I ran SevenNet-l3i5 calculations in SevenNet for 12 crystals of three elements, and the table gives the resulting Debye temperature, maximum zone-centre phonon frequency without LO shift, shear modulus and mean nearest-neighbour distance.

| crystal | structure | elastic Debye temperature (K) | max. phonon at Γ, no LO shift (cm⁻¹) | shear modulus (GPa) | mean nearest-neighbour distance (Å) |
|---|---|---|---|---|---|
| In4CO4 | Cmc2_1 | 278.57 | 655.59 | 25.70 | 2.1099 |
| TiAlO3 | R3c | 682.10 | 642.59 | 79.75 | 1.9148 |
| NaEuCd2 | P4/mmm | 129.59 | 115.16 | 8.16 | 3.3778 |
| Pd3Bi2Se2 | R-3m | 170.59 | 209.72 | 19.65 | 2.6497 |
| Si2CO6 | C2 | 688.69 | 1149.27 | 60.57 | 1.4912 |
| ScSbO4 | I-4 | 227.81 | 855.03 | 10.02 | 1.8996 |
| TiCrN2 | Pmm2 | 782.49 | 668.93 | 141.93 | 2.0551 |
| CuGeP2 | I-42d | 302.01 | 343.44 | 24.85 | 2.3029 |
| LiBSe2 | P3m1 | 230.21 | 716.57 | 13.02 | 2.1508 |
| Pd3Bi2O2 | R-3m | 189.44 | 395.31 | 21.71 | 2.3329 |
| AlBAs2 | R3m | 354.15 | 578.62 | 33.15 | 2.2229 |
| HfTa3O8 | C2/m | 387.55 | 599.92 | 68.02 | 2.0435 |

On the whole, the maximum zone-centre phonon frequency without LO shift runs against the mean nearest-neighbour distance: where the mean nearest-neighbour distance is larger, the maximum zone-centre phonon frequency without LO shift is usually lower. An exception is LiBSe2: its mean nearest-neighbour distance (2.1508 Å) is larger than that of TiAlO3 (1.9148 Å), yet its maximum zone-centre phonon frequency without LO shift (716.57 cm⁻¹) is higher than that of TiAlO3 (642.59 cm⁻¹). The largest mean nearest-neighbour distance in the table belongs to NaEuCd2 (3.3778 Å), and the smallest to Si2CO6 (1.4912 Å).